# Minimum direct gaps for a set of crystals of space group C2/m

The table lists the minimum direct gaps of 7 crystals of space group C2/m, calculated with PBE in SIESTA 5.4.2. Unlike the other columns, the mean atomic mass is fixed by the formula.

\begin{tabular}{lrr}
\hline
crystal & mean atomic mass (u) & minimum direct gap (eV) \\
\hline
Tl2BiSbTe4 & 156.24 & 0.371 \\
Cs2PdI2F4 & 78.00 & 0.532 \\
GaInS3 & 56.14 & 0.585 \\
HfMoO5 & 50.63 & 1.786 \\
Rb2MoO4 & 47.27 & 4.396 \\
CdSiO3 & 37.70 & 2.102 \\
YAl3N4 & 28.23 & 2.198 \\
\hline
\end{tabular}

Rb2MoO4 has the largest minimum direct gap in the table, 4.396 eV, and Tl2BiSbTe4 the smallest, 0.371 eV. The minimum direct gap mostly falls as the mean atomic mass rises: a higher mean atomic mass tends to come with a smaller minimum direct gap.

Compare Rb2MoO4 and CdSiO3: the mean atomic mass is 47.27 u against 37.70 u, so higher for Rb2MoO4, but the minimum direct gap of Rb2MoO4, 4.396 eV, is larger than the 2.102 eV of CdSiO3. Mean minimum direct gap: 2.761 eV for the 3 crystals that contain oxygen, 0.921 eV for the rest.